# Table of minimum optical phonon frequency and shear modulus for crystals of space group P-1

UPET calculations with PET-OMAD-S supplied the minimum optical phonon frequency and shear modulus of the 10 crystals of space group P-1 tabulated below.

```
crystal    min. optical phonon at Γ (cm⁻¹)  shear modulus (GPa)
HfWO4                                  127               100.21
ScV2GaO8                                93                57.49
TaVS5                                   65                40.74
TaVSe5                                  61                37.04
RuSb4                                   58                43.98
V2GaBiO8                                58                41.28
ReSb4                                   48                36.06
Sb4Te3Se3                               38                16.33
In2AuSb2                                32                10.88
La3GeI5                                 17                 5.20
```

A higher minimum optical phonon frequency goes, on the whole, with a higher shear modulus. Against the trend, TaVS5 combines a higher minimum optical phonon frequency than RuSb4 (65 cm⁻¹ versus 58 cm⁻¹) with a lower shear modulus (40.74 GPa versus 43.98 GPa). The 3 crystals that contain oxygen have a mean minimum optical phonon frequency of 93 cm⁻¹. The others average 46 cm⁻¹.